Calculated values of density, volume per atom and formation energy for 12 crystals that contain molybdenum are collected in the table. The calculations used rSCAN in VASP 6.6.1. Mean atomic masses are taken from the formula and are not results of the calculations. Caution: some of these crystals exist only on paper, and calculations like these cannot tell whether all of them can be made.

| crystal | structure | density (g/cm³) | mean atomic mass (u) | volume per atom (Å³) | formation energy (eV/atom) |
|---|---|---|---|---|---|
| MoSi3C4 | P3m1 | 4.339 | 28.5 | 10.9 | −0.0597 |
| ReWMoO9 | P3m1 | 6.243 | 50.8 | 13.5 | −2.0021 |
| NbMoN2 | P6_3/mmc | 8.611 | 54.2 | 10.5 | −0.8467 |
| V3Mo | Fm-3m | 7.482 | 62.2 | 13.8 | −0.0683 |
| MoSiGe | P3_212 | 7.683 | 65.6 | 14.2 | −0.2167 |
| MoGe2 | P6_222 | 8.876 | 80.4 | 15.0 | −0.0639 |
| VMo3 | Fm-3m | 9.387 | 84.7 | 15.0 | −0.1061 |
| WMoSb2P2 | Cm | 8.934 | 97.5 | 18.1 | −0.0749 |
| ReWMoSe9 | P3m1 | 5.287 | 98.1 | 30.8 | 0.1857 |
| IrMoGe2 | P2_1 | 11.836 | 108.4 | 15.2 | −0.1506 |
| IrMo | CsCl type | 15.623 | 144.1 | 15.3 | 0.3381 |
| IrMo | WC type | 16.163 | 144.1 | 14.8 | −0.2097 |

Crystals with a higher mean atomic mass mostly have a larger volume per atom as well, though not without exceptions. Against the trend, the volume per atom of IrMo (WC type) (14.8 Å³) is smaller than that of WMoSb2P2 (18.1 Å³), even though the mean atomic mass of IrMo (WC type) is higher, 144.1 u against 97.5 u. The mean atomic mass hardly separates WMoSb2P2 (97.5 u) from ReWMoSe9 (98.1 u). Their volume per atom, however, does: 18.1 Å³ for WMoSb2P2 and 30.8 Å³ for ReWMoSe9. At the top of the range, ReWMoSe9 reaches a volume per atom of 30.8 Å³. At the bottom stands NbMoN2 with 10.5 Å³.